Calculated band gap on the k-point mesh and maximum atomic spin moment of crystals of four elements

Calculations with r2SCAN in VASP gave the band gap on the k-point mesh and maximum atomic spin moment of 6 crystals of four elements. The table below shows the results. The calculations used structures relaxed beforehand with PBE+U. A gap below 0.1 eV counts as zero.

| crystal | structure | gap on the k-point mesh (eV) | max. spin moment of an atom (μB) |
|---|---|---|---|
| MnAgGe2O6 | P2 | 0.4 | 3.8 |
| Rb2LiVF6 | R-3m | 1.1 | 1.9 |
| BaCrCuF7 | C2 | 1.1 | 2.9 |
| MgZn4Co3O8 | P3m1 | 0.2 | 2.6 |
| Sr4V2NiO10 | I4/mmm | 0.0 | 1.3 |
| RbScMnF6 | Imma | 3.1 | 4.6 |

Among these crystals, the maximum atomic spin moment is largest for RbScMnF6 and smallest for Sr4V2NiO10. The values are 4.6 μB and 1.3 μB. The table shows a tendency. The larger the maximum atomic spin moment, the larger the band gap on the k-point mesh, in most cases. The tendency does not hold for MnAgGe2O6 and Rb2LiVF6. The maximum atomic spin moment of MnAgGe2O6 is larger: 3.8 μB against 1.9 μB. But its band gap on the k-point mesh is smaller: 0.4 eV against 1.1 eV.